Calculations with r2SCAN in VASP gave the net spin moment per atom and Poisson's ratio of 7 crystals of space group Fm-3m, which the table reports. The mean atomic mass requires no calculation. It is fixed by the formula. Calculations of this kind do not show whether all of these crystals can be made. Some exist only on paper.

```
crystal    mean atomic mass (u)  net moment per atom (μB)  Poisson's ratio
Ba2NiWO6                     61                     0.200             0.29
HfTiBr6                      88                     0.250             0.25
Ba2InOsO6                    68                     0.300             0.27
Cs2MnF6                      48                     0.333             0.33
Ba2MnWO6                     61                     0.500             0.29
Ba2MnTeO6                    55                     0.500             0.28
Fe3Ni                        57                     2.336             0.29
```

The Poisson's ratio is highest for Cs2MnF6, at 0.33, and lowest for HfTiBr6, at 0.25. Across the table, the mean atomic mass mostly decreases as the Poisson's ratio increases.

The tendency does not hold for Ba2NiWO6 compared with Ba2MnTeO6. Although the Poisson's ratio of Ba2NiWO6 is higher, at 0.29 against 0.28, its mean atomic mass of 61 u is higher than the 55 u of Ba2MnTeO6. For the 3 crystals that contain manganese, the mean Poisson's ratio is 0.30. The remaining entries average 0.28.